Density, mean nearest-neighbour distance and formation energy of crystals of space group R3m

We calculate the density, mean nearest-neighbour distance and formation energy of 15 crystals of space group R3m. We use PET-MAD-S 1.6 and run the calculations in UPET. The table below shows the results. No calculation gives the mean atomic mass. We take it from the formula.

```
crystal     mean atomic mass (u)  density (g/cm³)  mean nearest-neighbour distance (Å)  formation energy (eV/atom)
Ge3SnPb4                  145.67              7.2                               2.7477                       0.201
InAgSn                    113.80              8.2                               2.9789                       0.119
AlInB2As4                  57.89              5.0                               2.2201                      -0.003
CdSnBiSb                  140.47              6.3                               2.8314                      -0.028
CdSiP2                     50.61              3.8                               2.2973                      -0.063
AlInBiP                    95.44              5.6                               2.5964                      -0.127
Cu4PbP10                   51.41              4.6                               2.2446                      -0.182
AgInTe2                   119.47              5.8                               2.7712                      -0.320
Al2Ga2As3P                 56.14              4.2                               2.4181                      -0.541
Cd5Te4S                   110.45              5.5                               2.7471                      -0.599
TiNb3WC5                   57.05              8.7                               2.2025                      -0.600
MgCdSe2                    73.66              4.4                               2.5962                      -1.116
ScTiCN                     29.71              4.6                               2.1797                      -1.502
YScAl2N4                   30.48              4.8                               2.1679                      -1.609
Na2Ti3Cl8                  36.40              2.8                               2.5206                      -1.841
```

The density ranges from 2.8 g/cm³ for Na2Ti3Cl8 to 8.7 g/cm³ for TiNb3WC5. Crystals with a higher mean atomic mass mostly have a higher density as well.

An exception is AgInTe2 against TiNb3WC5. Its mean atomic mass is higher (119.47 u against 57.05 u), yet its density is lower (5.8 g/cm³ against 8.7 g/cm³). Why is AgInTe2 less dense than TiNb3WC5 when its atoms are heavier? The volume per atom of AgInTe2 is 34.12 Å³, while that of TiNb3WC5 is 10.89 Å³. Since density is mass divided by volume per atom, this larger volume outweighs the larger mass. The 3 crystals that contain tin have a mean density of 7.2 g/cm³. The others have a mean of 5.0 g/cm³.